Calculated maximum shift of a host atom, gap between filled and empty levels and outward shift of the neighbours for hafnium vacancies

Unnamed-code calculations at the PBEsol level provide the maximum shift of a host atom, gap between filled and empty levels and outward shift of the neighbours listed here for 13 hafnium vacancies.

| crystal | crystal structure | defect | max. shift of a host atom (Å) | gap between filled and empty levels (eV) | mean outward shift of neighbours (Å) |
|---|---|---|---|---|---|
| Hf2SeS3 | – | Hf vacancy (next to 5 S and 1 Se), sheet, cell of 35 atoms | 2.2 | 1.179 | -0.357 |
| HfTiPb2O6 | P4mm | Hf vacancy, cell of 39 atoms | 1.6 | 0.796 | 0.148 |
| HfSiC2 | Cm | Hf vacancy (site 1 of 4), cell of 31 atoms | 1.2 | 0.395 | 0.383 |
| HfCdO3 | R3c | Hf vacancy, cell of 69 atoms | 0.8 | 0.000 | 0.165 |
| ZrHfO4 | P-42_1m | Hf vacancy, cell of 23 atoms | 0.8 | 0.098 | 0.271 |
| HfPbO3 | Pbam | Hf vacancy, cell of 39 atoms | 0.8 | 0.762 | 0.226 |
| ScHfTaO6 | P4_2nm | Hf vacancy, cell of 35 atoms | 0.7 | 0.000 | 0.209 |
| ZrHf2TiO8 | P-42m | Hf vacancy, cell of 47 atoms | 0.3 | 0.000 | 0.206 |
| SrHfO3 | Pnma | Hf vacancy, cell of 39 atoms | 0.3 | 0.000 | 0.088 |
| HfTiTe4 | – | Hf vacancy, sheet, cell of 35 atoms | 0.2 | 0.000 | -0.119 |
| HfO2 | P4_2/nmc | Hf vacancy, cell of 47 atoms | 0.2 | 0.049 | 0.097 |
| ZrHf3O8 | Pmm2 | Hf vacancy (site 2 of 2), cell of 23 atoms | 0.2 | 0.000 | 0.139 |
| ZrHf3Si4Se2S2 | I4mm | Hf vacancy (next to 4 S, 1 Se and 4 Si), cell of 47 atoms | 0.1 | 0.000 | 0.012 |

As a rule, a larger maximum shift of a host atom goes with a larger gap between filled and empty levels in this table, though not in every case. One exception is the Hf vacancy in HfCdO3: its maximum shift of a host atom is larger than that of the Hf vacancy in HfO2 (0.8 Å against 0.2 Å), yet its gap between filled and empty levels is smaller (0.000 eV against 0.049 eV).